### Table of density and volume per atom for crystals that contain arsenic

I calculated the density and volume per atom for 11 crystals that contain arsenic with HSEsol, using the unnamed code, and list the results below.

\begin{tabular}{lrrr}
\hline
crystal & structure & density (g/cm³) & volume per atom (Å³) \\
\hline
B5As2PN2 & R3m & 4.41 & 9.9 \\
MoAs & Pnma & 9.11 & 15.6 \\
Al5As2PN2 & R3m & 3.42 & 16.7 \\
NbAs & I4\_1md & 8.24 & 16.9 \\
Ga5As2PN2 & R3m & 5.43 & 17.0 \\
CuGe2As3 & Cc & 5.61 & 21.4 \\
In5As2PN2 & R3m & 6.01 & 21.6 \\
ZnGeAs2 & I-42d & 5.41 & 22.1 \\
MgZnGe2As4 & I-4 & 4.80 & 23.1 \\
Cu3As & ReO3 type & 4.74 & 23.3 \\
MgGeAs2 & I-42d & 4.24 & 24.2 \\
\hline
\end{tabular}

MoAs has the highest density in the table, at 9.11 g/cm³, and Al5As2PN2 the lowest, at 3.42 g/cm³. I see no clear relation between density and volume per atom in this table. To get a density in g/cm³, I take the mean atomic mass in u, divide it by the volume per atom in Å³, and multiply by 1.6605. Replacing one element by the next in its group does not shift the density consistently (B5As2PN2 4.41 g/cm³, Al5As2PN2 3.42 g/cm³, Ga5As2PN2 5.43 g/cm³, In5As2PN2 6.01 g/cm³).